## Ionisation energy, electron affinity and minimum direct gap of films with (110) faces

Take 14 films with (110) faces. Their ionisation energy, electron affinity and minimum direct gap were worked out with HSE06 in VASP, and that is what the table shows. The geometries used here come from an earlier relaxation with PBEsol.

| crystal | crystal structure | film | ionisation energy (eV) | electron affinity (eV) | minimum direct gap (eV) |
|---|---|---|---|---|---|
| Na3Bi(110) | Fm-3m | 5.4 Å | 3.13 | 2.76 | 0.375 |
| LiAlH4(110) | P-43m | 14.2 Å | 7.63 | 2.99 | 5.154 |
| ZnTe(110) | zinc blende | 17.2 Å | 5.63 | 3.09 | 2.549 |
| Pb5TeSe4(110) | C2/m | 8.2 Å | 4.94 | 3.50 | 1.440 |
| SnS(110) | rock salt | 12.2 Å | 4.66 | 3.60 | 1.060 |
| BN(110) | zinc blende | 7.6 Å | 7.50 | 3.62 | 4.573 |
| CdS(110) | zinc blende | 6.2 Å | 6.48 | 3.68 | 2.807 |
| TiO2(110) | I4_1/amd | 6.7 Å | 7.50 | 3.81 | 3.691 |
| AlSb(110) | zinc blende | 8.7 Å | 5.31 | 3.98 | 1.878 |
| PbS(110) | rock salt | 14.6 Å | 4.46 | 4.02 | 0.436 |
| CdSe(110) | zinc blende | 10.7 Å | 6.22 | 4.03 | 2.189 |
| PbTe(110) | rock salt | 11.5 Å | 4.70 | 4.18 | 0.668 |
| ZnSnAs2(110) | I-42d | 8.3 Å | 5.23 | 4.21 | 1.459 |
| HgS(110) | zinc blende | 10.4 Å | 6.05 | 4.68 | 1.370 |

- Of all the crystals here, the electron affinity is largest for HgS(110) (4.68 eV) and smallest for Na3Bi(110) (2.76 eV).
- As far as this table goes, the electron affinity and the minimum direct gap have no clear connection.
- SnS(110) and BN(110) have nearly the same electron affinity, 3.60 eV and 3.62 eV, yet their minimum direct gaps are clearly apart, at 1.060 eV and 4.573 eV.